## Films that contain molybdenum: density of states near the Fermi level and work function

The table lists density of states near the Fermi level and work function for 16 films that contain molybdenum, all calculated with PBEsol in GPAW. The crystal structures were relaxed beforehand with another method, PBE.

```
crystal,crystal structure,film,DOS within 0.2 eV of the Fermi level (states/eV per atom),work function (eV)
WMo(001),–,"9 Å, Mo at the surface",0.835,4.80
TaMo(010),Cmmm,14.0 Å,0.795,4.74
WMoC2(10-10),P-3m1,10.1 Å,0.392,4.68
VMoGe4(010),P2_1/m,5.2 Å,0.938,4.62
Ta5Mo2N7(11-20),–,"10 Å, Mo at the surface",0.450,4.55
TiMoSi2(100),Pmn2_1,5.9 Å,0.772,4.49
MoN(11-20),WC type,5.7 Å,0.518,4.49
WMoSi4(100),Cmmm,4.6 Å,0.704,4.39
MoC(11-20),WC type,8.8 Å,0.472,4.34
Mo2SiGe(100),–,"10 Å, Mo at the surface",0.787,4.34
NiMo(001),–,"11 Å, Mo at the surface",1.594,4.30
TaWMo(10-10),–,"8 Å, Mo at the surface",0.934,4.11
VMoH(010),Cm,6.3 Å,0.714,4.11
VWMoSi2Ge(100),–,"8 Å, V at the surface",0.788,4.05
CoMo2S4(100),C2/m,11.3 Å,0.608,3.92
ZrMoSi(110),Fmmm,8.8 Å,0.928,3.92
```

No clear link between the work function and the density of states near the Fermi level can be seen here.